Crystals of space group P-3m1: formation energy, volume per atom and density

Calculations with optB88-vdW in VASP 6.6.1 gave the formation energy, volume per atom and density of 7 crystals of space group P-3m1. The table below shows the results. The column for mean atomic mass is taken from the formula of each crystal. It is not a calculated result.

| crystal | formation energy (eV/atom) | volume per atom (Å³) | density (g/cm³) | mean atomic mass (u) |
|---|---|---|---|---|
| HgPt2Te3 | -0.3283 | 25.719 | 10.5 | 162 |
| Al3Pt2 | -1.0303 | 16.299 | 9.6 | 94 |
| Sn3SeS2 | -0.5678 | 25.868 | 5.3 | 83 |
| Be2PbP2 | -0.1985 | 17.294 | 5.5 | 57 |
| Be2HgP2 | -0.0367 | 16.092 | 5.8 | 56 |
| CaAl2Ga2 | -0.2698 | 22.533 | 3.4 | 47 |
| CaBe2P2 | -0.8610 | 15.970 | 2.5 | 24 |

The density of HgPt2Te3 is 10.5 g/cm³. This is the highest value in the table. The density of CaBe2P2 is the lowest, at 2.5 g/cm³. The table shows a tendency. The higher the density, the higher the mean atomic mass, in most cases. Be2HgP2 goes against this tendency when set beside Sn3SeS2. Its density is higher (5.8 g/cm³ against 5.3 g/cm³). Its mean atomic mass is lower (56 u against 83 u). Density equals mean atomic mass divided by volume per atom. The mean atomic mass of Sn3SeS2 is larger than that of Be2HgP2. Its volume per atom is also larger, 25.868 Å³ against 16.092 Å³. The volume wins, and Sn3SeS2 is the less dense crystal. The 3 crystals that contain beryllium have a mean density of 4.6 g/cm³. The others have a mean of 7.2 g/cm³.